Table of calculated densities: crystals that contain nickel

For 16 crystals that contain nickel, the densities were calculated with MS2, using VASP. The results are given in the table below. The mean atomic mass in the table is not a result of the calculations. It follows directly from the formula.

```
crystal            mean atomic mass (u)  density (g/cm³)
Na2NiF6 (Fm-3m)                    24.3              3.4
K2NiF6 (Fm-3m)                     27.9              3.2
CoNi3Si8 (C2/m)                    38.3              5.0
Co3Ni2Si10 (Immm)                  38.3              5.0
BeAlNi2 (Heusler)                  38.3              6.2
TiAl3Ni2 (P4/mmm)                  41.0              5.2
NbAl3Ni2 (P4/mmm)                  48.5              6.1
CoNi2WSi8 (P2/m)                   48.7              5.9
Ni3P (Cu3Au type)                  51.8              8.4
V6FeNi (Pm-3)                      52.5              7.1
FeNi (R-3m)                        57.3              8.7
Zr4CoNi3Si4 (Pm)                   59.4              6.7
Al3Ni2Pt (P4/mmm)                  65.6              8.7
Ni2RuGe (Heusler)                  72.8             10.1
Ni2Pt2Si3Ge (Pm)                   83.1             10.1
Ta4CoNi3Si4 (Pm)                   89.3             11.4
```

The density ranges from 3.2 g/cm³ for K2NiF6 to 11.4 g/cm³ for Ta4CoNi3Si4. In most cases, a higher density goes together with a higher mean atomic mass. Comparing BeAlNi2 with TiAl3Ni2 shows an exception. The density of BeAlNi2 is higher (6.2 g/cm³ against 5.2 g/cm³), while its mean atomic mass is lower (38.3 u against 41.0 u). Although the atoms of TiAl3Ni2 are heavier than those of BeAlNi2, TiAl3Ni2 is the less dense crystal. Density is the mean atomic mass over the volume per atom, and the volume per atom of TiAl3Ni2 (13.074 Å³) is enough above that of BeAlNi2 (10.273 Å³) to account for the difference.